# Calculated effective hole mass, mean nearest-neighbour distance and formation energy of crystals of space group Cm

Listed here are 11 crystals of space group Cm together with their effective hole mass, mean nearest-neighbour distance and formation energy, each calculated with PBEsol in the unnamed plane-wave code.

```
crystal       hole mass (mₑ)  mean nearest-neighbour distance (Å)  formation energy (eV/atom)
Al3InSbAs3             0.155                               2.5000                      -0.277
Al3In2As2P3            0.381                               2.4200                      -0.381
AlGa2In3P6             0.236                               2.4053                      -0.310
Zn4TeSe2S              0.225                               2.3996                      -0.610
Ag10P2S8ICl3           1.089                               2.3361                      -0.282
Y2ScGa2InN6            0.622                               2.1703                      -0.892
HfTiPb2N4              0.734                               2.0324                      -0.687
MgZn3CdO5              0.429                               1.9866                      -1.598
LuScTa2O8              2.678                               1.9613                      -3.163
ZrSiC2                 1.546                               1.9577                      -0.039
Zr3HfSi4C8             1.810                               1.9552                      -0.044
```

The mean nearest-neighbour distance and the effective hole mass tend to move in opposite directions: where the mean nearest-neighbour distance is larger, the effective hole mass is mostly smaller. Comparing Ag10P2S8ICl3 with MgZn3CdO5 gives a counterexample. The mean nearest-neighbour distance is larger for Ag10P2S8ICl3 (2.3361 Å against 1.9866 Å), while the effective hole mass is larger (1.089 mₑ against 0.429 mₑ). The mean effective hole mass is 0.257 mₑ among the 3 crystals that contain aluminium and 1.142 mₑ among those that do not. For LuScTa2O8 and ZrSiC2 the mean nearest-neighbour distance is 1.9613 Å and 1.9577 Å, nearly equal, whereas the effective hole mass is clearly different, 2.678 mₑ and 1.546 mₑ. The largest effective hole mass in the table belongs to LuScTa2O8, at 2.678 mₑ. The smallest belongs to Al3InSbAs3, at 0.155 mₑ.